**Values of substitution energy and density of states near the Fermi level for point defects in crystals that contain antimony**

Each row of the table is one of 7 point defects in crystals that contain antimony. The columns hold substitution energy and density of states near the Fermi level, and these were computed in VASP 6.6.1 with r2SCAN.

```
crystal       crystal structure                      defect  substitution energy (eV)  DOS within 0.4 eV of the Fermi level (states/eV per atom)
In2SbP                      R3m  Sn-doped, cell of 28 atoms                       0.9                                                       0.14
InBSb2                    P-4m2  Sn-doped, cell of 32 atoms                       0.8                                                       0.16
GaIn2Sb3                   P3m1  Sn-doped, cell of 24 atoms                       0.8                                                       0.12
CaZn2Sb2                  P-3m1  In-doped, cell of 30 atoms                       0.8                                                       0.12
NiSb                  NiAs type  Ge-doped, cell of 32 atoms                       0.2                                                       0.47
Ga4SbAs2N                  Pmm2  Cd-doped, cell of 32 atoms                      -0.2                                                       0.07
Sr2Ti2Sb2OF2             I4/mmm   S-doped, cell of 36 atoms                      -1.5                                                       0.32
```

The density of states near the Fermi level is highest for Ge-doped NiSb (0.47 states/eV per atom) and lowest for Cd-doped Ga4SbAs2N (0.07 states/eV per atom). The density of states near the Fermi level and the substitution energy show no clear relation in this table. We treat the defects as neutral. Each energy assumes that atoms are exchanged with the pure elements.